## Calculated mean nearest-neighbour distance, Debye temperature, Poisson's ratio and longitudinal speed of sound for crystals of space group Pnnm

This table lists the mean nearest-neighbour distance, Debye temperature, Poisson's ratio and longitudinal speed of sound of 9 crystals of space group Pnnm. The values were calculated with PBEsol in VASP 6.6.1.

| crystal | mean nearest-neighbour distance (Å) | elastic Debye temperature (K) | Poisson's ratio | longitudinal speed of sound (km/s) |
|---|---|---|---|---|
| RuBi2 | 2.7012 | 254.29 | 0.266 | 3.894 |
| CaI2 | 3.0916 | 140.01 | 0.302 | 2.699 |
| FeS2 | 2.1947 | 727.93 | 0.184 | 8.388 |
| CdCl2 | 2.5972 | 208.37 | 0.317 | 3.550 |
| FeSe2 | 2.3300 | 486.32 | 0.203 | 6.097 |
| InTe | 2.8637 | 198.49 | 0.295 | 3.402 |
| FeTe2 | 2.5153 | 374.45 | 0.204 | 5.102 |
| FeAs2 | 2.3279 | 534.06 | 0.194 | 6.466 |
| OsS2 | 2.3171 | 495.32 | 0.229 | 6.290 |

The table spans values of the mean nearest-neighbour distance from 2.1947 Å to 3.0916 Å. The top value is found for CaI2. The bottom value is found for FeS2. The Debye temperature and the mean nearest-neighbour distance seem to move in opposite directions. There may be exceptions to this. The trend does not hold for RuBi2 and CdCl2. RuBi2 has a Debye temperature of 254.29 K, while CdCl2 has 208.37 K. However, RuBi2 has a mean nearest-neighbour distance of 2.7012 Å, which is larger than the 2.5972 Å of CdCl2. The series FeS2 2.1947 Å, FeSe2 2.3300 Å, FeTe2 2.5153 Å follows one group of the periodic table downward. The mean nearest-neighbour distance becomes larger at every step.